The table lists the defect formation energy and gap between filled and empty levels of 10 point defects in crystals that contain zirconium, as calculated with PBE in GPAW.

| crystal | crystal structure | defect | defect formation energy (eV) | gap between filled and empty levels (eV) |
|---|---|---|---|---|
| ZrO2 | I4_1/amd | O vacancy, cell of 29 atoms | 6.354 | 0.8 |
| Ca2ZrHfS6 | R3 | Ca interstitial, cell of 31 atoms | -1.698 | 0.1 |
| Ba2ZrSnO6 | Fm-3m | Sn-on-Zr antisite, cell of 40 atoms | 5.802 | 2.6 |
| ZrTi2Pb3O9 | Pmm2 | O vacancy (site 5 of 6), cell of 29 atoms | 5.161 | 0.8 |
| ZrHfO4 | P-4m2 | Zr vacancy, cell of 23 atoms | 16.043 | 0.1 |
| Zr3HfO8 | Pmm2 | Zr vacancy (site 1 of 2), cell of 23 atoms | 16.166 | 0.0 |
| ZrHf2TiO8 | Pm | Hf interstitial, cell of 25 atoms | 2.721 | 0.0 |
| ZrSn3S8 | R-3m | Sn vacancy, cell of 23 atoms | 2.074 | 0.9 |
| ZrHfSi2O8 | I-4m2 | O vacancy (site 1 of 2), cell of 35 atoms | 5.487 | 2.8 |
| ZrCdSb2 | P3m1 | Sb vacancy (8-fold site), cell of 35 atoms | 1.220 | 0.0 |

Among the crystals listed, the defect formation energy is highest for the Zr vacancy in Zr3HfO8 at 16.166 eV and lowest for the Ca interstitial in Ca2ZrHfS6 at -1.698 eV. The defect formation energy and the gap between filled and empty levels do not appear to be related in any clear way here. The energies listed are for neutral defects. Atoms are taken as exchanged with the pure elements.